Computed values of maximum atomic spin moment and maximum gap near the Fermi level in mercury-doped crystals that contain oxygen

The workflow computed maximum atomic spin moment and maximum gap near the Fermi level for 14 mercury-doped crystals that contain oxygen. It used PBEsol as the method and Quantum ESPRESSO 7.5 as the program. The results are collected in the following table.

\begin{tabular}{lrrrr}
\hline
crystal & crystal structure & defect & max. spin moment of an atom (μB) & max. gap near the Fermi level (eV) \\
\hline
CsAlO2 & I4\_1/amd & Hg-doped, −1\% biaxial strain in the (001) plane, cell of 32 atoms & 0.12 & 2.870 \\
Li2O & antifluorite & Hg-doped, cell of 48 atoms & 0.13 & 2.137 \\
AlGa2InO6 & R3 & Hg-doped, cell of 40 atoms & 0.15 & 2.007 \\
GaInO3 & R32 & Hg-doped, cell of 40 atoms & 0.16 & 0.904 \\
AlGaIn2O6 & R3 & Hg-doped, cell of 40 atoms & 0.17 & 1.292 \\
AlGaO3 & R3c & Hg-doped, cell of 40 atoms & 0.17 & 2.743 \\
Al3GaO6 & R3 & Hg-doped, cell of 40 atoms & 0.18 & 3.306 \\
LiTaO3 & R3c & Hg-doped, cell of 40 atoms & 0.18 & 2.800 \\
LaYAl2O6 & R32 & Hg-doped, cell of 40 atoms & 0.21 & 3.710 \\
Li3PO4 & P-43n & Hg-doped, cell of 32 atoms & 0.23 & 3.258 \\
LaAlO3 & I4/mcm & Hg-doped, cell of 40 atoms & 0.24 & 3.076 \\
SrLaAlO4 & I4mm & Hg-doped, cell of 35 atoms & 0.24 & 2.217 \\
AlCuSi2O6 & C2/c & Hg-doped, cell of 40 atoms & 0.31 & 1.888 \\
InFe3O6 & R3 & Hg-doped, cell of 40 atoms & 3.51 & 0.217 \\
\hline
\end{tabular}

The maximum atomic spin moment is largest for Hg-doped InFe3O6 (3.51 μB) and smallest for Hg-doped CsAlO2 (0.12 μB). Knowing the maximum atomic spin moment of a crystal in this table says little about its maximum gap near the Fermi level. The 4 crystals that contain indium have a mean maximum atomic spin moment of 1.00 μB. The other crystals have a mean maximum atomic spin moment of 0.20 μB.